Calculation setup: PBEsol, code GPAW. The table gives work function and mean nearest-neighbour distance for 11 films that contain palladium.

| crystal | crystal structure | film | work function (eV) | mean nearest-neighbour distance (Å) |
|---|---|---|---|---|
| NiPdGe2(010) | Pmc2_1 | 18.0 Å | 4.381 | 2.39 |
| PdPtTe4(001) | P2_1/c | 10.0 Å | 4.532 | 2.68 |
| CoPd(11-20) | WC type | 6.6 Å | 4.676 | 2.43 |
| LiMgPdSn(110) | F-43m | 6.8 Å | 3.996 | 2.71 |
| CuPdSn2(010) | Pnnm | 14.1 Å | 4.333 | 2.63 |
| LuScInPd2(100) | – | 8 Å, Sc at the surface | 3.401 | 2.74 |
| PdSi(010) | Pnma | 3.5 Å | 4.666 | 2.33 |
| Lu2Pd2Pb(100) | P4/mbm | 7.7 Å | 3.621 | 2.81 |
| CoPdGe2(001) | P2_1 | 14.6 Å | 4.594 | 2.40 |
| BaPd2As2(100) | I4/mmm | 4.5 Å | 3.459 | 2.59 |
| LaLuInPd2(100) | – | 8 Å, La at the surface | 2.657 | 2.82 |

There is an inverse tendency between mean nearest-neighbour distance and work function. Where the mean nearest-neighbour distance is larger, the work function is mostly smaller. PdPtTe4(001) goes against this: its mean nearest-neighbour distance is larger than that of BaPd2As2(100) (2.68 Å against 2.59 Å), yet its work function is larger (4.532 eV against 3.459 eV). Of all entries, CoPd(11-20) has the largest work function, at 4.676 eV. LaLuInPd2(100) has the smallest, at 2.657 eV. With mean nearest-neighbour distance at 2.81 Å and 2.82 Å, Lu2Pd2Pb(100) and LaLuInPd2(100) are almost equal there, yet their work function differs: 3.621 eV against 2.657 eV.